**Crystals of four elements compared by mean nearest-neighbour distance and formation energy**

These 17 crystals of four elements are listed with their mean nearest-neighbour distance and formation energy, which we calculated with SevenNet-0 in SevenNet 0.13.0.

| crystal | structure | mean nearest-neighbour distance (Å) | formation energy (eV/atom) |
|---|---|---|---|
| ZrSi5Ge2C4 | P3m1 | 1.989 | 0.0816 |
| Hf2Ta3MnSb2 | Pm | 2.720 | -0.0708 |
| Cu6AsPO8 | P23 | 1.835 | -0.8758 |
| TiNbInC | P6_3mc | 2.374 | -0.6228 |
| CrFeNiPt | Pmm2 | 2.438 | -0.1316 |
| SrAgSF | P4/nmm | 2.604 | -2.0200 |
| TaInN2F2 | P-4m2 | 2.079 | -1.3043 |
| NbPb2BiO6 | Amm2 | 2.075 | -1.6588 |
| Ni3Pt2Si3Ge2 | P3m1 | 2.403 | -0.2233 |
| Cs2GaBSe6 | P2_1 | 2.503 | -0.6939 |
| Zr2HfNbO8 | Amm2 | 2.068 | -3.1166 |
| Al2Ga3InAs6 | P3m1 | 2.496 | -0.3682 |
| MnAgPtPb | P-42m | 2.858 | 0.0862 |
| Zr3PbO4F6 | Fm-3m | 2.216 | -3.2763 |
| CuCSN | P6_3mc | 1.480 | 0.0935 |
| Co3IrSiGe | Pm | 2.346 | -0.3094 |
| Sr2ScTaO6 | Amm2 | 2.130 | -3.1867 |

Plot formation energy against mean nearest-neighbour distance for this set and you get a scatter without an obvious trend. The highest formation energy belongs to CuCSN, at 0.0935 eV/atom, and the lowest formation energy to Zr3PbO4F6, at -3.2763 eV/atom. Compare NbPb2BiO6 and Zr2HfNbO8: the mean nearest-neighbour distance is almost equal (2.075 Å against 2.068 Å), the formation energy is not (-1.6588 eV/atom against -3.1166 eV/atom). The mean formation energy is -2.4228 eV/atom for the 5 crystals that contain oxygen and -0.4569 eV/atom for all the others.